What follows is a table of band gaps for 6 crystals that contain aluminium, computed with the unnamed code at the HISS level. Structural relaxation was done in a separate, earlier step with r2SCAN, and the values here were computed on the resulting structures. No calculation is needed for the mean atomic mass, which is obtained from the composition given by the formula.

\begin{tabular}{lrr}
\hline
crystal & mean atomic mass (u) & band gap (eV) \\
\hline
Al2O3 (R-3c) & 20 & 9.43 \\
AlN (rock salt) & 20 & 6.96 \\
AlP (zinc blende) & 29 & 2.63 \\
LaAlO3 (R-3c) & 43 & 6.09 \\
Al4CoNiRu2 (I4/mmm) & 53 & 0.00 \\
Al5Co2NiIr2 (P2/m) & 70 & 0.00 \\
\hline
\end{tabular}

A higher mean atomic mass mostly goes together with a smaller band gap in this set, with some exceptions. Set against AlP, LaAlO3 breaks the pattern: with 43 u its mean atomic mass is higher than the 29 u of AlP, but with 6.09 eV its band gap is larger than the 2.63 eV of AlP.